## Crystals that contain tin: Fermi velocities

Listed here are Fermi velocities for 9 crystals that contain tin. They were obtained from calculations with GPAW at the PBEsol level. The input structures were relaxed with PBE prior to this work. Mean atomic masses in the table are derived from the formulae, not from the calculations.

| crystal | mean Fermi velocity (×10⁵ m/s) | mean atomic mass (u) |
|---|---|---|
| VSnBC (P3m1) | 2.48 | 48 |
| CdSnN2 (P3m1) | 1.80 | 65 |
| Mn2CoSn (F-43m) | 2.04 | 72 |
| V2GeSn (P3m1) | 3.00 | 73 |
| NiCu2Sn (F-43m) | 8.27 | 76 |
| GeSn2C (R3m) | 4.54 | 81 |
| TaSiSnC (Pmm2) | 3.69 | 85 |
| Mn2WSn (Heusler) | 2.80 | 103 |
| GeSnPb2 (P3m1) | 7.40 | 151 |

The highest Fermi velocity in the table belongs to NiCu2Sn (8.27 ×10⁵ m/s), the lowest to CdSnN2 (1.80 ×10⁵ m/s). A higher mean atomic mass mostly goes with a higher Fermi velocity in this set. The tendency does not hold for Mn2WSn compared with NiCu2Sn. With a higher mean atomic mass (103 u, against 76 u for NiCu2Sn), Mn2WSn has a lower Fermi velocity, 2.80 ×10⁵ m/s against 8.27 ×10⁵ m/s.